Below are the mean nearest-neighbour distance and effective electron mass of 11 crystals of space group P3m1. All values come from calculations with PBEsol in CP2K 2026.2.

\begin{tabular}{lrr}
\hline
crystal & mean nearest-neighbour distance (Å) & electron mass (mₑ) \\
\hline
MgZn3Se4 & 2.47 & 0.1 \\
Zn3HgS4 & 2.35 & 0.1 \\
SrZn2AsP & 2.60 & 0.1 \\
SrGeCO & 2.06 & 0.1 \\
ScInN2 & 2.11 & 0.2 \\
Pb2SbCl & 3.06 & 0.3 \\
LaAlInN3 & 2.29 & 0.4 \\
Ba3SrTaNbO9 & 2.17 & 0.8 \\
La5AlO9 & 2.31 & 0.8 \\
YScO3 & 2.15 & 0.9 \\
La5LuO9 & 2.37 & 1.1 \\
\hline
\end{tabular}

Of the entries, 5 contain oxygen, and their mean effective electron mass is 0.7 mₑ, compared with 0.2 mₑ for the remaining crystals. Between the effective electron mass and the mean nearest-neighbour distance, no clear relation can be seen in these results.

Calculations of this kind do not show whether all of these crystals can be made, and some exist only on paper.